# Table: change in volume per atom and distance to the site's neighbours for silicon-doped crystals that contain oxygen

Here I collect 7 silicon-doped crystals that contain oxygen together with their change in volume per atom and distance to the site's neighbours. All values come from my own r2SCAN calculations in VASP.

```
crystal     crystal structure                      defect  change in volume (%)  mean distance to neighbours (Å)
In2O3                    R-3c  Si-doped, cell of 30 atoms                -2.663                             1.87
CaBi2O4                  Imma  Si-doped, cell of 28 atoms                -5.025                             1.68
Mg2TiGeO6                  R3  Si-doped, cell of 40 atoms                -1.239                             1.82
MgAlInO4                 Imma  Si-doped, cell of 28 atoms                -3.359                             1.82
Mg3ZnGe2O8               R-3m  Si-doped, cell of 28 atoms                -1.672                             1.67
MnAgPO4                   P-1  Si-doped, cell of 28 atoms                -1.809                             1.64
GaBO3                    R-3c  Si-doped, cell of 40 atoms                 0.419                             1.83
```

If there is a connection between change in volume per atom and distance to the site's neighbours in these crystals, the table does not show it clearly. Of the crystals in the table, Si-doped In2O3 has the largest distance to the site's neighbours (1.87 Å) and Si-doped MnAgPO4 the smallest (1.64 Å).